For 14 films that contain selenium, the table gives the mean nearest-neighbour distance, band gap and surface energy obtained from PBE calculations in VASP.

```
crystal             crystal structure    film  mean nearest-neighbour distance (Å)  band gap (eV)  surface energy (J/m²)
Sn3Te2Se(11-20)                 P-3m1   6.7 Å                               3.0212          0.000                  0.400
Pb3Se2S(001)                     Immm  19.6 Å                               2.9638          0.324                  0.349
Pb5SeS4(100)                     Immm   6.4 Å                               2.9162          0.000                  0.511
Pb5Se4S(010)                     Immm   6.2 Å                               2.8076          1.279                  0.114
SrSnSe2(11-20)                   R-3m   4.4 Å                               2.7907          2.059                  0.271
Pb5Se2S3(100)                    Imm2   8.6 Å                               2.7844          1.331                  0.236
MgPbTeSe(11-20)                   R3m   6.4 Å                               2.7519          0.788                  0.426
Sb2Te2Se(010)                      Cm   4.2 Å                               2.7049          1.470                  0.126
MgCd3Te2Se2(11-20)               P3m1   4.5 Å                               2.6443          2.336                  0.182
ZnCdTeSe(11-20)                   R3m   8.8 Å                               2.5432          1.442                  0.241
Cd2SeS(11-20)                    P3m1   4.3 Å                               2.5174          2.235                  0.222
RuTeSe(100)                    Pmn2_1   7.9 Å                               2.4586          0.000                  1.032
CuSe2(100)                       Pnnm   7.6 Å                               2.3935          0.000                  0.394
Al2SeS(100)                    Pmn2_1   5.6 Å                               2.2752          0.602                  0.607
```

Of the entries, 3 contain cadmium, and their mean band gap is 2.004 eV, compared with 0.714 eV for the remaining crystals. The band gap and the surface energy tend to move in opposite directions: crystals with a larger band gap mostly show a lower surface energy. The tendency does not hold for SrSnSe2(11-20) and Pb5Se4S(010). Of the two, SrSnSe2(11-20) has the larger band gap (2.059 eV against 1.279 eV), while its surface energy is higher: 0.271 J/m² against 0.114 J/m². Also at odds with the tendency are Al2SeS(100) and CuSe2(100). With 0.602 eV against 0.000 eV, Al2SeS(100) has the larger band gap, while its surface energy is higher (0.607 J/m² compared with 0.394 J/m² for CuSe2(100)).